# Electronic permittivity, shear modulus and Debye temperature computed for a set of crystals that contain selenium

For 16 crystals that contain selenium, the electronic permittivity, shear modulus and Debye temperature were calculated with PBEsol in the unnamed code and are given in the table. Whether all of these crystals can be made is not shown by the calculations. Some exist only on paper.

```
crystal       structure  electronic relative permittivity  shear modulus (GPa)  elastic Debye temperature (K)
Li2Ga2SeS3           C2                              5.29                 20.5                          301.4
Sr2Cu2SeSF2        P4mm                              5.83                 35.0                          325.1
CaLa2Se4          I-42d                              9.13                 35.2                          274.4
Li2AlInSeS3          P1                              5.01                 17.7                          282.8
Li2ZnSiSe2S2         C2                              5.35                 18.9                          289.6
Mg2Cd2SeS3           Cm                              5.25                 16.5                          240.5
Na3Y3Se2S4          P-1                              5.65                 29.7                          326.8
Ca3MgSe4           Imm2                              4.76                 11.5                          204.8
Be4Se3O           P-43m                              6.16                 66.1                          536.4
Li3TaSe3S           R3m                              3.37                  5.7                          140.3
Li2In2SeS3           C2                              5.38                 15.5                          237.8
Li2Al2Te3Se          C2                              6.09                 13.6                          203.9
TaCu3SeS3           R3m                              6.76                 27.5                          268.9
Zn2AlAgSe2S2       Fmm2                              6.83                 25.4                          279.4
Mg6TeSe5           C2/m                              7.09                 41.3                          366.5
BeSeO4              I-4                              2.79                 26.3                          397.6
```

Most crystals with a higher shear modulus also show a higher Debye temperature. An exception appears when CaLa2Se4 is compared with Li2Ga2SeS3. With a shear modulus of 35.2 GPa against 20.5 GPa, CaLa2Se4 has the higher shear modulus, while its Debye temperature (274.4 K) is lower than that of Li2Ga2SeS3 (301.4 K). Crystals that contain lithium, 6 in number, have a mean shear modulus of 15.3 GPa, while the rest average 31.4 GPa.